For 10 crystals that contain germanium, the minimum direct gaps were calculated with SCAN using VASP 6.6.1 and are given below. The structures used had been relaxed beforehand with PBEsol. The mean atomic mass listed in the table is obtained from the formula alone.

| crystal | structure | minimum direct gap (eV) | mean atomic mass (u) |
|---|---|---|---|
| Ge3TeSeS | Cm | 0.399 | 76.1 |
| TlAgGe2O6 | R-3 | 0.728 | 55.4 |
| Si5Ge | Imm2 | 1.291 | 35.5 |
| MgGeS3 | R-3 | 1.353 | 38.6 |
| HfGeO4 | Pmmn | 1.617 | 52.5 |
| GeSnN2 | Ima2 | 1.620 | 54.8 |
| SiGe2SnO8 | Immm | 2.566 | 35.0 |
| SiGeO4 | I4_1md | 3.697 | 27.5 |
| Ba2GePbF12 | C2/m | 3.873 | 48.9 |
| TiGeO4 | P6_3mc | 4.882 | 30.7 |

As a rule, crystals whose minimum direct gap is larger have a lower mean atomic mass. The tendency is not followed by GeSnN2 and Si5Ge. Although the minimum direct gap of GeSnN2 is larger (1.620 eV against 1.291 eV), its mean atomic mass is higher than that of Si5Ge (54.8 u against 35.5 u). Values of minimum direct gap extend from 0.399 eV, calculated for Ge3TeSeS, up to 4.882 eV, calculated for TiGeO4.